We consider 14 point defects in crystals that contain antimony. For each of them, density of states near the Fermi level and maximum atomic spin moment were calculated with PBE, using VASP.

```
crystal,crystal structure,defect,DOS within 0.4 eV of the Fermi level (states/eV per atom),max. spin moment of an atom (μB)
Mn2BiSb,P-6m2,25% Pb,0.58,3.40
AlBSbAs,R3m,"As vacancy, cell of 27 atoms",0.18,0.24
MnPtSb,half-Heusler,"Pb-doped, cell of 24 atoms",0.34,3.88
Co2Cu2SbAs,P4mm,"Cu vacancy (next to 4 As, 4 Co and 1 Sb), cell of 23 atoms",0.68,0.15
Ba2VSbO6,P4/mmm,"Cu interstitial, cell of 31 atoms",0.30,1.48
CrSb2,I4/mcm,"Ge-doped, cell of 24 atoms",0.69,2.17
MnCoSb4,P2/m,"Cu-doped, cell of 24 atoms",0.55,2.39
TaCoSb,half-Heusler,"Co-on-Ta antisite, cell of 24 atoms",0.79,1.20
TiFeSb,half-Heusler,"Nb-doped, cell of 24 atoms",0.87,1.23
FeMoSbP,Pm,25% W,0.77,1.07
MnCrSb2,P-3m1,25% V,0.68,3.16
FeSb3,Im-3,"Fe vacancy, cell of 31 atoms",0.72,1.01
FeNiSb2S2,Pm,"Fe vacancy, cell of 23 atoms",0.52,0.09
Ta3Mn3Sb2,Pmm2,"Ta-on-Sb antisite (site 1 of 2), cell of 32 atoms",0.85,2.53
```

We look for a trend between the maximum atomic spin moment and the density of states near the Fermi level. This table shows none. Consider only the 5 crystals that contain manganese. Their mean maximum atomic spin moment comes to 3.07 μB. The remaining crystals give a mean of 0.96 μB. Look at the column for the maximum atomic spin moment. Its largest entry, 3.88 μB, is that of Pb-doped MnPtSb. Its smallest entry, 0.09 μB, is that of the Fe vacancy in FeNiSb2S2.